For 9 crystals that contain scandium, the formation energy, maximum atomic spin moment, band gap on the k-point mesh and volume per atom were computed with PBE+U in VASP, and the results appear in the table. Zero stands for any gap under 0.1 eV.

| crystal | structure | formation energy (eV/atom) | max. spin moment of an atom (μB) | gap on the k-point mesh (eV) | volume per atom (Å³) |
|---|---|---|---|---|---|
| Gd4Sc5Ag5Ge8 | Immm | -0.57 | 6.98 | 0.00 | 20.96 |
| Ba3ScCoO6 | R-3c | -2.88 | 0.00 | 2.65 | 15.12 |
| CsScFe2F10 | Pmma | -3.16 | 4.42 | 3.31 | 14.45 |
| BaScMn4O7 | C2 | -2.47 | 4.44 | 0.15 | 13.94 |
| Sr3ScCrO6 | R-3c | -3.19 | 2.88 | 3.58 | 13.94 |
| ScFe2BiO6 | R3 | -2.22 | 4.23 | 2.30 | 12.00 |
| ScCoNiO4 | Pmc2_1 | -2.10 | 1.98 | 0.32 | 11.14 |
| CaScMn2O6 | Pmn2_1 | -2.73 | 3.63 | 0.00 | 10.75 |
| Sc2FeNiO6 | P2_1/c | -2.60 | 4.19 | 0.51 | 10.41 |

The band gap on the k-point mesh and the formation energy tended to move in opposite directions in this table. The tendency did not hold for ScFe2BiO6 and CaScMn2O6. Although ScFe2BiO6 had the larger band gap on the k-point mesh, 2.30 eV against 0.00 eV, its formation energy was higher (-2.22 eV/atom against -2.73 eV/atom).